This table gives change in volume per atom, maximum atomic spin moment and density of states near the Fermi level for 6 point defects in crystals that contain cobalt, all values calculated with PBE in VASP.

| crystal | crystal structure | defect | change in volume (%) | max. spin moment of an atom (μB) | DOS within 0.4 eV of the Fermi level (states/eV per atom) |
|---|---|---|---|---|---|
| Co3Cu | P-6m2 | 3.7% Ni | -0.22 | 1.61 | 0.977 |
| FeCoNiPt | Pmmm | 25% Au, −1% biaxial strain in the (001) plane | 0.87 | 2.90 | 0.808 |
| TaCo6W | P-6m2 | 16.7% Ni | 0.51 | 0.44 | 0.835 |
| Co | P6_3/mmc | 6.25% Fe | 0.38 | 2.56 | 1.034 |
| GaCo | CsCl type | Ru-doped, cell of 32 atoms | 1.02 | 1.55 | 0.667 |
| Al2CoNi | P2/m | 12.5% Cu | 0.45 | 0.71 | 0.720 |

In most cases the change in volume per atom is smaller where the density of states near the Fermi level is higher. The tendency does not hold for FeCoNiPt with 25% Au and Al2CoNi with 12.5% Cu: the density of states near the Fermi level of FeCoNiPt with 25% Au is higher (0.808 states/eV per atom against 0.720 states/eV per atom), while its change in volume per atom is larger (0.87 % against 0.45 %).